Calculated mean nearest-neighbour distance, transverse speed of sound, density and elastic constant C12 of crystals of three elements

All mean nearest-neighbour distance, transverse speed of sound, density and elastic constant C12 values in the following table come from PBE calculations in VASP. The table covers 18 crystals of three elements.

| crystal | mean nearest-neighbour distance (Å) | transverse speed of sound (km/s) | density (g/cm³) | C12 (GPa) |
|---|---|---|---|---|
| Sc2PCl3 (P4/mmm) | 2.544 | 3.6 | 2.741 | 26 |
| Al2AsP (P3m1) | 2.412 | 3.7 | 2.995 | 50 |
| Mg3SO2 (P-3m1) | 2.263 | 4.7 | 3.120 | 73 |
| Sc3GaSi (Pm-3m) | 2.691 | 3.5 | 3.147 | 4 |
| Mg2TeS (P4/mmm) | 2.808 | 3.1 | 3.841 | 29 |
| LiMgSb (half-Heusler) | 2.763 | 2.1 | 3.914 | 34 |
| Sc3GaC (Pm-3m) | 2.427 | 4.6 | 3.992 | 36 |
| K2ReBr6 (Fm-3m) | 2.806 | 1.1 | 4.094 | 8 |
| NaNbO3 (R-3) | 1.997 | 3.1 | 4.103 | 92 |
| KPdF3 (cubic perovskite) | 2.328 | 2.2 | 4.229 | 45 |
| Ga3AlAs4 (P-43m) | 2.484 | 2.9 | 4.693 | 44 |
| YScN2 (P4/mmm) | 2.361 | 5.1 | 5.076 | 78 |
| YScN2 (I4_1/amd) | 2.296 | 4.8 | 5.097 | 88 |
| TaAgS3 (R3c) | 2.364 | 1.7 | 6.188 | 66 |
| ZrSnTe (P4/nmm) | 3.022 | 2.7 | 7.561 | 67 |
| MoPbO3 (cubic perovskite) | 2.178 | 2.3 | 8.955 | 134 |
| ZrWGe (P3m1) | 2.651 | 1.8 | 10.162 | 100 |
| ZrCu2Hg (Heusler) | 2.777 | 2.1 | 10.552 | 106 |

Of all entries, MoPbO3 has the highest elastic constant C12, at 134 GPa, and Sc3GaSi the lowest, at 4 GPa. Crystals with a higher density mostly have a higher elastic constant C12 as well. There are exceptions, such as K2ReBr6 and Al2AsP: K2ReBr6 has the higher density (4.094 g/cm³ against 2.995 g/cm³), yet its elastic constant C12 is lower (8 GPa against 50 GPa).